# Results for crystals that contain nitrogen: density, minimum direct gap and volume per atom

For 7 crystals that contain nitrogen, the table gives the density, minimum direct gap and volume per atom. The values come from calculations with r2SCAN, carried out in the unnamed code.

<table>
<tr><th>crystal</th><th>structure</th><th>density (g/cm³)</th><th>minimum direct gap (eV)</th><th>volume per atom (Å³)</th></tr>
<tr><td>AlN</td><td>wurtzite</td><td>3.27</td><td>4.88</td><td>10.40</td></tr>
<tr><td>ScGaBN3</td><td>P3m1</td><td>4.39</td><td>3.11</td><td>10.55</td></tr>
<tr><td>YGaBN3</td><td>P3m1</td><td>5.04</td><td>2.10</td><td>11.61</td></tr>
<tr><td>LaIn2N3</td><td>P-3m1</td><td>7.86</td><td>1.31</td><td>14.45</td></tr>
<tr><td>YSc4AlN6</td><td>C2/m</td><td>4.57</td><td>1.05</td><td>11.50</td></tr>
<tr><td>AlIn2N3</td><td>R3</td><td>6.03</td><td>1.01</td><td>13.70</td></tr>
<tr><td>Lu2YN3</td><td>Immm</td><td>9.68</td><td>0.92</td><td>13.75</td></tr>
</table>

Among these crystals, Lu2YN3 reaches the highest density. The crystal with the lowest density is AlN. As a rule, a larger volume per atom goes with a higher density, though the rule need not hold for every pair. LaIn2N3 and Lu2YN3 form an exception. The volume per atom of LaIn2N3 (14.45 Å³) is larger than that of Lu2YN3 (13.75 Å³). Even so, the density of LaIn2N3 (7.86 g/cm³) is lower than that of Lu2YN3 (9.68 g/cm³). The relation used throughout is simple. Density is the mean atomic mass divided by the volume per atom. The result in u/Å³ becomes g/cm³ when multiplied by 1.6605. Similar volumes per atom need not mean similar densities. For AlIn2N3 and Lu2YN3 the volume per atom is 13.70 Å³ and 13.75 Å³, while the density is 6.03 g/cm³ and 9.68 g/cm³. Of the crystals in the table, 3 contain aluminium. Their density averages 4.62 g/cm³, against 6.74 g/cm³ for the others.